Table of mean nearest-neighbour distance, band gap and density for crystals of space group Pm that contain arsenic

We consider 8 crystals of space group Pm that contain arsenic. Their mean nearest-neighbour distance, band gap and density were calculated with VASP at the PBEsol level and are listed below. The mean atomic mass is included for reference. It is derived from the formula, not from the calculations.

```
crystal         mean nearest-neighbour distance (Å)  mean atomic mass (u)  band gap (eV)  density (g/cm³)
Ga4AsP3                                      2.3621                 55.84           1.04            4.484
Y2GaAsN4                                     1.9989                 47.31           0.64            5.195
In6Sb2AsP3                                   2.6020                 91.69           0.00            5.301
GaIn5Sb3AsP2                                 2.6061                 95.50           0.00            5.408
Al8SbAs7                                     2.4695                 53.88           1.17            3.784
Sc3AlGa4As8                                  2.4845                 65.01           0.73            4.356
InB5As6                                      2.1065                 51.53           0.00            5.460
Al2GaIn5Sb2As6                               2.5757                 86.93           0.00            5.221
```

Averaged over the 4 crystals that contain indium, the band gap is 0.00 eV. For the remaining crystals the mean is 0.90 eV. As the band gap increases, the density mostly decreases. An exception is Ga4AsP3. Its band gap of 1.04 eV exceeds the 0.73 eV of Sc3AlGa4As8, but its density, 4.484 g/cm³, is higher than that of Sc3AlGa4As8, 4.356 g/cm³.